The table lists the defect formation energy and gap between filled and empty levels of 9 point defects in crystals that contain selenium, calculated with PBEsol in Quantum ESPRESSO 7.5.

| crystal | crystal structure | defect | defect formation energy (eV) | gap between filled and empty levels (eV) |
|---|---|---|---|---|
| NaPdPSe4 | I4/mcm | P interstitial, cell of 29 atoms | 0.96 | 0.000 |
| Pb3TeSe2 | P2/m | Pb vacancy (site 4 of 4), cell of 23 atoms | 2.11 | 0.000 |
| Hg2SeS | P3m1 | S-on-Se antisite, cell of 36 atoms | 0.01 | 0.000 |
| Sn2PbSe2S | P-3m1 | Sn vacancy, cell of 23 atoms | 1.16 | 0.000 |
| W3SeS5 | – | W vacancy (next to 5 S and 1 Se), sheet, cell of 26 atoms | 6.74 | 0.060 |
| Cd4Te2SeS | R3m | Cd interstitial, cell of 33 atoms | 1.68 | 0.000 |
| Rb4TiSe4 | P-43m | Rb interstitial, cell of 37 atoms | 0.87 | 0.000 |
| ZnCd2Te2Se | P3m1 | Te vacancy (next to 1 Cd and 3 Zn), cell of 23 atoms | 2.81 | 0.789 |
| Cd3HgSe4 | P-43m | Cd-on-Hg antisite, cell of 32 atoms | -0.75 | 0.134 |

The W vacancy in W3SeS5 has the highest defect formation energy in the table, 6.74 eV, and the Cd-on-Hg antisite in Cd3HgSe4 has the lowest, -0.75 eV. In this table, the defect formation energy and the gap between filled and empty levels show no clear relation. Only neutral defects are considered, and each energy assumes that atoms are exchanged with the pure elements.